### Films that contain aluminium: electron affinity and band gap

Calculations with HSE06 in VASP give the electron affinity and band gap of the 15 films that contain aluminium listed here. The crystal structures had been relaxed with PBE before these calculations.

| crystal | crystal structure | film | electron affinity (eV) | band gap (eV) |
|---|---|---|---|---|
| Al4GaP5(100) | I-4m2 | 5.8 Å | 4.945 | 1.1 |
| AlGa2SbAs2(100) | I-4m2 | 8.4 Å | 3.719 | 1.5 |
| Al3PN2(110) | Cmc2_1 | 10.1 Å | 3.044 | 3.2 |
| Al4C3(10-11) | R-3m | 14.4 Å | 2.573 | 2.3 |
| Al2GaAs2P(100) | Imm2 | 8.0 Å | 3.886 | 2.0 |
| ScAlN2(11-20) | P3m1 | 10.0 Å | 1.760 | 3.2 |
| AlGa2As2N(010) | Imm2 | 3.8 Å | 3.451 | 1.5 |
| MgAl2N2(11-20) | R-3m | 7.6 Å | 3.159 | 1.2 |
| AlCuS2(110) | I-42d | 9.4 Å | 3.855 | 2.6 |
| Al5As2P3(11-20) | R3m | 5.9 Å | 4.929 | 1.0 |
| AlGaInAs3(11-20) | P3m1 | 6.2 Å | 4.522 | 1.0 |
| AlHO2(110) | Pnma | 4.1 Å | 2.212 | 5.6 |
| AlAs(110) | zinc blende | 16.2 Å | 4.071 | 1.7 |
| AlSb(110) | zinc blende | 11.0 Å | 4.088 | 1.2 |
| Al2O3(0001) | R-3c | 8.7 Å | 1.553 | 6.3 |

There is a tendency for the band gap to be smaller where the electron affinity is larger. One counterexample is Al2GaAs2P(100), whose electron affinity of 3.886 eV is larger than that of MgAl2N2(11-20) (3.159 eV), although its band gap, 2.0 eV, is larger than the 1.2 eV of MgAl2N2(11-20). Of the crystals listed, 6 contain arsenic. Their mean band gap is 1.4 eV, while that of the others is 3.0 eV.